### Computed mean nearest-neighbour distance and band gap across crystals that contain lead

This table covers 9 crystals that contain lead. Their mean nearest-neighbour distance and band gap come from N12 calculations run in VASP.

| crystal | structure | mean nearest-neighbour distance (Å) | band gap (eV) |
|---|---|---|---|
| PbO2 | rutile | 2.17 | 0.00 |
| Pb2SO | Pmma | 2.68 | 0.00 |
| TiZn2PbO6 | R3 | 1.96 | 1.90 |
| PbSe | rock salt | 3.07 | 0.39 |
| Zn2Pb2As3P | C2 | 2.46 | 0.00 |
| PbO | rock salt | 2.60 | 0.00 |
| CdCu2PbTe4 | I-42m | 2.65 | 0.00 |
| CdSnPbS3 | P3m1 | 2.82 | 0.61 |
| PbTe | rock salt | 3.24 | 0.77 |

In this table, the band gap and the mean nearest-neighbour distance show no clear relation. The mean nearest-neighbour distance ranges from 1.96 Å for TiZn2PbO6 to 3.24 Å for PbTe.